# Computed densities of states near the Fermi level for a set of crystals that contain barium

The table below lists the densities of states near the Fermi level of 15 crystals that contain barium, calculated with RPBE in SIESTA. The crystal structures were relaxed beforehand with PBE. The mean atomic mass is derived from the formula alone and is included for reference.

```
crystal	structure	DOS within 0.2 eV of the Fermi level (states/eV per atom)	mean atomic mass (u)
Ba2NbBiO6	P4/mmm	0.11	67.3
Ba2TiTaO6	P4/mmm	0.24	59.9
Ba2HfNbO6	P4/mmm	0.24	64.2
BaRh2B2	I4/mmm	0.24	73.0
BaIr2B2	I4/mmm	0.25	108.7
BaSrTa2O6	P4/mmm	0.25	68.3
BaSrNb2O6	P4/mmm	0.26	50.7
BaZrSb6	C2/m	0.28	119.9
BaCuSbF	P4/nmm	0.35	85.4
BaGa2B2	I4/mmm	0.45	59.7
BaCo2CO	Fmmm	0.47	56.6
BaNiSbF	P4/nmm	0.47	84.2
BaSrRu2O6	P4/mmm	0.49	52.3
BaFe2AsP	I4mm	0.59	71.0
BaNi2As2	I4/mmm	0.78	80.9
```

At 0.78 states/eV per atom, the density of states near the Fermi level of BaNi2As2 is the highest in the set. At the other end, Ba2NbBiO6 has a density of states near the Fermi level of 0.11 states/eV per atom. The mean atomic mass does not appear to follow the density of states near the Fermi level in any consistent way here.